**Table of maximum gap near the Fermi level, maximum shift of a host atom and outward shift of the neighbours for point defects in crystals that contain bismuth**

I calculated maximum gap near the Fermi level, maximum shift of a host atom and outward shift of the neighbours for 19 point defects in crystals that contain bismuth with PBE, using GPAW 26.7.0. The results are collected in the table below.

```
crystal,crystal structure,defect,max. gap near the Fermi level (eV),max. shift of a host atom (Å),mean outward shift of neighbours (Å)
Bi2Te2Se,–,"Bi-on-Te antisite, sheet, cell of 35 atoms",0.7,0.094,-0.1
AgBiS2,R-3m,"Bi-on-Ag antisite, cell of 28 atoms",0.6,0.095,0.0
BiSbTe2Se,–,"Sb vacancy, sheet, cell of 34 atoms",0.9,0.110,0.1
NaBiBr2F2,P4mm,"Na vacancy, +2% biaxial strain in the (001) plane, cell of 23 atoms",1.7,0.117,0.1
Bi2Se3,–,"Se vacancy (3-fold site), sheet, cell of 34 atoms",0.5,0.123,-0.1
BiSbS3,–,"Sb-on-S antisite (next to 1 Bi and 2 Sb), sheet, cell of 20 atoms",0.7,0.128,0.0
Bi2Te3,–,"Te vacancy (3-fold site), sheet, cell of 34 atoms",0.5,0.143,-0.1
Bi2TeSe2,–,"Te vacancy, sheet, cell of 34 atoms",0.5,0.152,-0.1
GeBiSbTe4,–,"Te vacancy (next to 3 Bi), sheet, cell of 27 atoms",0.4,0.155,-0.1
LiBiSe2,R-3m,"Li-on-Bi antisite, cell of 28 atoms",1.3,0.243,-0.1
GeBi2Te2Se2,–,"Te vacancy (6-fold site), sheet, cell of 27 atoms",0.2,0.326,-0.1
Bi4Te3Se3,–,"Te vacancy (3-fold site), sheet, cell of 19 atoms",0.5,0.329,-0.1
Bi4BrCl3O4,Amm2,"Bi vacancy (site 2 of 3), cell of 23 atoms",2.6,0.332,0.2
Bi2SeO2,I4/mmm,"Se-on-Bi antisite, cell of 25 atoms",0.3,0.350,0.0
BiFeO3,R3c,"Fe-on-Bi antisite, cell of 30 atoms",0.7,0.416,-0.2
Bi3SbTe3Se3,–,"Se vacancy (next to 3 Bi), sheet, cell of 19 atoms",0.4,0.425,-0.1
InBi2SbTe3Se3,–,"In-on-Te antisite (next to 2 Bi, 2 In and 2 Sb), sheet, cell of 20 atoms",0.3,0.459,0.0
KBiF6,Ia-3,"Bi vacancy, cell of 31 atoms",0.9,1.263,-0.5
BiSbTe3,–,"Bi vacancy, sheet, cell of 19 atoms",0.8,1.696,0.1
```

The maximum shift of a host atom and the maximum gap near the Fermi level do not appear to be related in any clear way here. I find the largest maximum shift of a host atom for the Bi vacancy in BiSbTe3 (1.696 Å) and the smallest for the Bi-on-Te antisite in Bi2Te2Se (0.094 Å).